Table of calculated band gap and ionisation energy for sheets that contain nitrogen

Calculations with HSE06@PBE in GPAW 26.7.0 were carried out for 8 sheets that contain nitrogen. The table gives the resulting band gap and ionisation energy. The geometries were taken from an earlier relaxation carried out with PBE+D3(BJ).

| crystal | form | band gap (eV) | ionisation energy (eV) |
|---|---|---|---|
| In2NCl | 2 layers | 1.8 | 6.30 |
| AgNO2 | 3 layers | 2.1 | 7.51 |
| NbAlBr2N2 | single layer | 2.4 | 6.18 |
| ZrSnN2Cl2 | single layer | 2.6 | 7.86 |
| AlB3P2N2 | single layer | 2.7 | 5.94 |
| ZrBrN | single layer | 3.1 | 7.05 |
| BiAsN2F2 | 2 layers | 3.3 | 6.69 |
| HfBrN | single layer | 3.4 | 6.81 |

Sorting the crystals by band gap does not bring out any consistent trend in the ionisation energy. No crystal in the table exceeds the band gap of HfBrN, which is 3.4 eV, and none falls below that of In2NCl, which is 1.8 eV.